### Density, band gap and volume per atom in a set of crystals of space group C2/c

For 15 crystals of space group C2/c, the table gives the density, band gap and volume per atom. These values come from calculations with LDA, carried out in Quantum ESPRESSO. Unlike the other columns, the mean atomic mass needs no calculation beyond the chemical formula.

| crystal | density (g/cm³) | band gap (eV) | volume per atom (Å³) | mean atomic mass (u) |
|---|---|---|---|---|
| CoRu2 | 12.055 | 0.00 | 11.99 | 87 |
| Ni4B3 | 7.858 | 0.00 | 8.07 | 38 |
| AgSe | 7.797 | 0.00 | 19.90 | 93 |
| PdAs2 | 7.500 | 0.32 | 18.91 | 85 |
| NiAs2 | 6.923 | 0.29 | 16.67 | 70 |
| LaNbO4 | 6.203 | 3.53 | 13.20 | 49 |
| YNbO4 | 5.797 | 3.51 | 11.74 | 41 |
| NbAlO4 | 5.545 | 2.64 | 9.18 | 31 |
| BaSe2 | 5.284 | 0.48 | 30.93 | 98 |
| CaCdSi2O6 | 4.310 | 3.64 | 11.74 | 30 |
| BaS2 | 4.055 | 1.36 | 27.50 | 67 |
| Li2CuO2 | 3.790 | 0.00 | 9.59 | 22 |
| Rb2Cr2O7 | 3.645 | 2.72 | 16.02 | 35 |
| CaMgSi2O6 | 3.395 | 5.33 | 10.59 | 22 |
| MgSiO3 | 3.183 | 4.72 | 10.48 | 20 |

On the whole, crystals with a higher mean atomic mass also have a larger volume per atom, though the pattern is not without exceptions. One exception is Ni4B3 compared with CaMgSi2O6. Although the mean atomic mass of Ni4B3 is higher, at 38 u against 22 u, its volume per atom of 8.07 Å³ is smaller than the 10.59 Å³ of CaMgSi2O6. Grouping by whether they contain oxygen, we find a mean volume per atom of 11.57 Å³ for the 8 that do and 19.14 Å³ for those that do not. As a rule, band gaps from LDA fall below the measured ones.